**Calculated minimum direct gap, volume per atom and maximum zone-centre phonon frequency without LO shift for crystals of space group I4/mmm that contain oxygen**

This brief covers 16 crystals of space group I4/mmm that contain oxygen. For each, it gives minimum direct gap, volume per atom and maximum zone-centre phonon frequency without LO shift. The values come from PBEsol calculations run in the unnamed code.

```
crystal       minimum direct gap (eV)  volume per atom (Å³)  max. phonon at Γ, no LO shift (cm⁻¹)
Sr2SiO4                           4.6                11.862                                   611
Li2La2Si3O10                      3.8                10.269                                  1070
Na2La2Zr3O10                      3.3                14.409                                   772
Ba2GeO4                           3.0                14.601                                   520
Ba3Lu2O6                          2.5                17.563                                   578
Sc2Pb3O5F2                        2.4                14.788                                   675
BaO2                              2.1                16.030                                   917
Cd2SiO4                           2.0                10.422                                   791
Ba2PbO4                           1.9                17.471                                   557
Ti2Pb3O7                          1.8                13.108                                   625
YBiSbBrO4                         1.5                16.364                                   562
La2Ag2Si3O10                      1.4                10.941                                   985
Tl2Pb3O5F2                        1.4                16.741                                   580
Ca4As2O                           1.3                22.075                                   426
In2Pb3O6                          1.2                15.858                                   581
Ca4Sb2O                           1.1                24.800                                   342
```

The trend is negative. A larger volume per atom usually comes with a lower maximum zone-centre phonon frequency without LO shift. The trend fails for BaO2 and Sr2SiO4. By volume per atom, BaO2 is ahead: 16.030 Å³ against 11.862 Å³. By maximum zone-centre phonon frequency without LO shift, the result is higher for BaO2: 917 cm⁻¹ against 611 cm⁻¹.